Point defects in crystals that contain gallium: calculated substitution energy and maximum gap near the Fermi level

For 14 point defects in crystals that contain gallium, the substitution energy and maximum gap near the Fermi level given below were obtained from PBE calculations performed in VASP.

| crystal | crystal structure | defect | substitution energy (eV) | max. gap near the Fermi level (eV) |
|---|---|---|---|---|
| Mg3AlGaO6 | R3m | Cl-doped, cell of 44 atoms | 7.1 | 1.89 |
| Al5Ga2InN8 | P-42m | Cd-doped, cell of 32 atoms | 5.8 | 1.84 |
| AlGa2AsP2 | P3m1 | Si-doped, cell of 24 atoms | 2.1 | 0.86 |
| GaSe | – | Si-doped, sheet, cell of 36 atoms | 1.7 | 1.55 |
| GaInAsP | I2_12_12_1 | Si-doped, cell of 32 atoms | 1.5 | 0.26 |
| GaAl3As4 | Pm | Si-doped, cell of 32 atoms | 1.4 | 0.90 |
| GaInSeS | – | Pb-doped, sheet, cell of 36 atoms | 1.4 | 1.02 |
| Ga2In2SeS3 | Pm | Cd-doped, cell of 32 atoms | 1.0 | 1.25 |
| Sc3GaN4 | R-3m | Ge-doped, cell of 32 atoms | 1.0 | 0.44 |
| Ga2InN3 | P6_3mc | Mg-doped, cell of 36 atoms | 0.6 | 0.61 |
| AlGa3P4 | Amm2 | In-doped, cell of 32 atoms | 0.5 | 1.46 |
| GaP | zinc blende | As-doped, cell of 32 atoms | 0.2 | 1.48 |
| Al2GaN3 | R3 | B-doped, cell of 48 atoms | 0.2 | 3.28 |
| GaN | Cmc2_1 | O-doped, +1.5% biaxial strain in the (11-20) plane, cell of 32 atoms | -1.0 | 1.30 |

The maximum gap near the Fermi level of B-doped Al2GaN3, 3.28 eV, is the largest maximum gap near the Fermi level in the set. At the other end lies Si-doped GaInAsP, with 0.26 eV. The table reveals no consistent connection between substitution energy and maximum gap near the Fermi level. The defects considered carry no charge, and the energies refer to exchange of atoms with the pure elements.